The following 9 point defects in crystals that contain sulfur were calculated with r2SCAN+D3(BJ), using GPAW 26.7.0. For each crystal the table shows the gap between filled and empty levels and defect formation energy.

\begin{tabular}{lrrrr}
\hline
crystal & crystal structure & defect & gap between filled and empty levels (eV) & defect formation energy (eV) \\
\hline
Ga4Se3S & P3m1 & S-on-Se antisite (site 4 of 6), cell of 48 atoms & 1.46 & -0.30 \\
TiSnSeS3 & P3m1 & Se vacancy, cell of 23 atoms & 0.14 & 1.53 \\
W2TeSe2S & P3m1 & Te vacancy, cell of 23 atoms & 0.65 & 1.94 \\
Mo4TeSe4S3 & Pm & Se vacancy (site 1 of 4), cell of 23 atoms & 0.09 & 2.92 \\
Mo2SeS3 & P-3m1 & S vacancy (site 1 of 3), cell of 35 atoms & 0.00 & 3.41 \\
Ga8Se5S3 & P3m1 & Ga vacancy (site 1 of 8), cell of 47 atoms & 0.00 & 3.76 \\
W2Se3S & Pmn2\_1 & W vacancy (next to 3 S and 3 Se), cell of 23 atoms & 0.12 & 5.29 \\
Hf2Se3S & P3m1 & Hf vacancy (next to 3 S and 3 Se), cell of 23 atoms & 0.86 & 7.14 \\
HfS2 & CdI2 type & Hf vacancy, cell of 26 atoms & 1.45 & 8.47 \\
\hline
\end{tabular}

Sorting the table by gap between filled and empty levels does not bring the defect formation energy into any recognizable order. Compare the S-on-Se antisite in Ga4Se3S and the Hf vacancy in HfS2. Their gaps between filled and empty levels are almost equal, 1.46 eV and 1.45 eV, while the defect formation energy is -0.30 eV for the S-on-Se antisite in Ga4Se3S and 8.47 eV for the Hf vacancy in HfS2. The defect formation energy is highest for the Hf vacancy in HfS2 (8.47 eV) and lowest for the S-on-Se antisite in Ga4Se3S (-0.30 eV). The defects are neutral, and their energies are for atoms exchanged with the pure elements.